Listed below are the maximum shift of a host atom and outward shift of the neighbours of 13 tin vacancies. The values were calculated with the unnamed plane-wave code at the PBE level.

| crystal | crystal structure | defect | max. shift of a host atom (Å) | mean outward shift of neighbours (Å) |
|---|---|---|---|---|
| SnS2 | I-42d | Sn vacancy, cell of 29 atoms | 1.1 | −0.769 |
| GeSnS4 | – | Sn vacancy, sheet, cell of 23 atoms | 1.0 | −0.737 |
| Si2Ge5Sn | P3m1 | Sn vacancy, cell of 31 atoms | 0.6 | −0.520 |
| Si4Ge3Sn | P3m1 | Sn vacancy, cell of 31 atoms | 0.6 | −0.464 |
| SiSn3 | P-4m2 | Sn vacancy (next to 4 Sn), cell of 31 atoms | 0.6 | −0.409 |
| SiGeSnN4 | Pm | Sn vacancy (site 1 of 2), cell of 27 atoms | 0.5 | −0.221 |
| CuAg11Sn4 | Fmm2 | Sn vacancy (site 1 of 2), cell of 31 atoms | 0.1 | −0.057 |
| Sn | fcc | Sn vacancy, cell of 26 atoms | 0.0 | −0.006 |
| GeSnSb2Te5 | Cm | Sn vacancy, cell of 35 atoms | 0.4 | 0.006 |
| Si2GeSnC2 | P3m1 | Sn vacancy, cell of 23 atoms | 0.5 | 0.045 |
| Sn3PbO8 | Cmmm | Sn vacancy (site 2 of 2), cell of 23 atoms | 0.1 | 0.069 |
| SnC | P6_3mc | Sn vacancy (site 1 of 3), cell of 35 atoms | 0.3 | 0.270 |
| Si2SnC | R3m | Sn vacancy, cell of 27 atoms | 0.4 | 0.386 |

The upper end of the outward shift of the neighbours range is occupied by the Sn vacancy in Si2SnC (0.386 Å) and the lower end by the Sn vacancy in SnS2 (−0.769 Å). As a general tendency, crystals whose maximum shift of a host atom is larger have a smaller outward shift of the neighbours.

One counterexample is found in the Sn vacancy in Si2SnC, whose maximum shift of a host atom is larger than that of the Sn vacancy in Sn (0.4 Å against 0.0 Å) while its outward shift of the neighbours is larger (0.386 Å against −0.006 Å). For the 3 crystals that contain carbon, the outward shift of the neighbours averages 0.234 Å, against −0.311 Å for all other entries.